# Table of c-axis phonon-limited resistivity at 300 K, volume per atom and density for crystals of space group P6_3/mmc

The table below lists c-axis phonon-limited resistivity at 300 K, volume per atom and density for 11 crystals of space group P6_3/mmc. All values were calculated at the r2SCAN level with the unnamed plane-wave code.

```json
[
  {"crystal": "Cu3Pd", "c-axis phonon-limited resistivity at 300 K (μΩ cm)": 3, "volume per atom (Å³)": 12.38, "density (g/cm³)": 10.0},
  {"crystal": "HfP", "c-axis phonon-limited resistivity at 300 K (μΩ cm)": 42, "volume per atom (Å³)": 17.96, "density (g/cm³)": 9.7},
  {"crystal": "Ti2SiN", "c-axis phonon-limited resistivity at 300 K (μΩ cm)": 43, "volume per atom (Å³)": 12.22, "density (g/cm³)": 4.7},
  {"crystal": "AlCu3", "c-axis phonon-limited resistivity at 300 K (μΩ cm)": 3, "volume per atom (Å³)": 12.06, "density (g/cm³)": 7.5},
  {"crystal": "Hf2GaC", "c-axis phonon-limited resistivity at 300 K (μΩ cm)": 70, "volume per atom (Å³)": 16.20, "density (g/cm³)": 11.2},
  {"crystal": "Ta2Al3Ni", "c-axis phonon-limited resistivity at 300 K (μΩ cm)": 10, "volume per atom (Å³)": 14.58, "density (g/cm³)": 9.5},
  {"crystal": "Ta2Al3Ir", "c-axis phonon-limited resistivity at 300 K (μΩ cm)": 29, "volume per atom (Å³)": 15.25, "density (g/cm³)": 11.5},
  {"crystal": "Ti2SnC", "c-axis phonon-limited resistivity at 300 K (μΩ cm)": 28, "volume per atom (Å³)": 14.88, "density (g/cm³)": 6.3},
  {"crystal": "Ti2GaN", "c-axis phonon-limited resistivity at 300 K (μΩ cm)": 24, "volume per atom (Å³)": 12.88, "density (g/cm³)": 5.8},
  {"crystal": "Ni3Sn", "c-axis phonon-limited resistivity at 300 K (μΩ cm)": 7, "volume per atom (Å³)": 12.53, "density (g/cm³)": 9.8},
  {"crystal": "Hf2S", "c-axis phonon-limited resistivity at 300 K (μΩ cm)": 44, "volume per atom (Å³)": 19.38, "density (g/cm³)": 11.1}
]
```

A higher c-axis phonon-limited resistivity at 300 K mostly goes with a larger volume per atom in this set. The tendency does not hold for Ti2SiN compared with Ta2Al3Ni. With a higher c-axis phonon-limited resistivity at 300 K (43 μΩ cm, against 10 μΩ cm for Ta2Al3Ni), Ti2SiN has a smaller volume per atom, 12.22 Å³ against 14.58 Å³.